Data on crystals that contain boron: maximum zone-centre phonon frequency without LO shift, mean nearest-neighbour distance, minimum direct gap and electronic permittivity

Each of the 13 crystals that contain boron below appears with its maximum zone-centre phonon frequency without LO shift, mean nearest-neighbour distance, minimum direct gap and electronic permittivity, computed with PBEsol in VASP.

| crystal | structure | max. phonon at Γ, no LO shift (cm⁻¹) | mean nearest-neighbour distance (Å) | minimum direct gap (eV) | electronic relative permittivity |
|---|---|---|---|---|---|
| ScGaInBN4 | P2/m | 1628.27 | 1.6928 | 1.66 | 7.120 |
| ScBS3 | R-3c | 826.22 | 1.9644 | 1.80 | 7.891 |
| YAlB2N4 | R3m | 1103.55 | 1.7022 | 1.91 | 7.661 |
| GaInB2N4 | P2/m | 1724.81 | 1.5431 | 2.22 | 5.438 |
| Na3BS3 | C2/c | 797.05 | 2.2430 | 2.61 | 3.810 |
| ScAlB2N4 | R3m | 1113.85 | 1.6819 | 2.69 | 6.432 |
| Al2GaBN4 | I-4 | 787.01 | 1.7256 | 2.99 | 5.126 |
| Al3BN4 | P-43m | 759.13 | 1.7355 | 3.24 | 4.887 |
| GaBN2 | R3m | 1067.42 | 1.6486 | 3.31 | 5.444 |
| MgZrB2O6 | R-3 | 1217.25 | 1.5292 | 4.38 | 3.646 |
| AlBN2 | Pmn2_1 | 993.34 | 1.6360 | 4.44 | 4.845 |
| LiBO2 | P2_1/c | 1461.21 | 1.4992 | 5.52 | 2.654 |
| NaBH4 | P4_2/nmc | 2409.94 | 1.4274 | 6.05 | 2.664 |

There is a tendency for the maximum zone-centre phonon frequency without LO shift to be lower where the mean nearest-neighbour distance is larger. One case against the tendency: ScGaInBN4, with a larger mean nearest-neighbour distance than AlBN2 (1.6928 Å against 1.6360 Å), has a maximum zone-centre phonon frequency without LO shift of 1628.27 cm⁻¹, which is higher than the 993.34 cm⁻¹ of AlBN2. An exception of the same kind is ScBS3 compared with Al2GaBN4. Here ScBS3 has the larger mean nearest-neighbour distance (1.9644 Å against 1.7256 Å for Al2GaBN4), and its maximum zone-centre phonon frequency without LO shift is nevertheless higher (826.22 cm⁻¹ against 787.01 cm⁻¹). Some of these crystals exist only on paper, and calculations like these cannot tell which of them can be made.